A look at formation energy, volume per atom and density in crystals of space group Cm that contain iodine

For 14 crystals of space group Cm that contain iodine, the formation energy, volume per atom and density shown below come from calculations with PBE+D3(BJ), run in GPAW 26.7.0. Mean atomic mass comes straight from the formula rather than from the calculations.

```
crystal      formation energy (eV/atom)  volume per atom (Å³)  mean atomic mass (u)  density (g/cm³)
Tl2Pt4Bi3I3                       -0.28                27.662                 183.1             11.0
TaMoAs2I2                         -0.18                22.478                 113.4              8.4
Bi2IBr                            -0.56                37.063                 156.2              7.0
Bi2Sb2P3I3                         0.03                30.378                 113.5              6.2
Bi2I5Br                           -0.83                41.374                 141.5              5.7
InCuI3Br                          -0.66                31.660                 106.5              5.6
GaCuI3Br                          -0.60                29.492                  99.0              5.6
Bi2I3Br3                          -0.88                39.385                 129.8              5.5
LaYC2I2                           -1.09                25.720                  84.3              5.4
SrZrC2I2                          -0.81                24.176                  76.1              5.2
AlCuI3Br                          -0.74                29.387                  91.9              5.2
ScCuI3Br                          -1.20                30.824                  94.9              5.1
Y2C2IBr                           -1.19                22.458                  68.1              5.0
AsPI4N2                           -0.06                34.074                  80.2              3.9
```

Looking at density alone, Tl2Pt4Bi3I3 leads with 11.0 g/cm³, and AsPI4N2 trails with 3.9 g/cm³. Where the density is higher, the mean atomic mass is mostly higher too.

The tendency has exceptions, among them TaMoAs2I2 and Bi2I5Br. Although the density of TaMoAs2I2 is higher, at 8.4 g/cm³ against 5.7 g/cm³, its mean atomic mass is lower: 113.4 u against 141.5 u. Roomier packing explains it. In Bi2I5Br the volume per atom is 41.374 Å³, while in TaMoAs2I2 it is 22.478 Å³, so Bi2I5Br ends up less dense despite its heavier atoms. On average, the density comes to 7.1 g/cm³ for the 5 crystals that contain bismuth, and to 5.5 g/cm³ for the rest.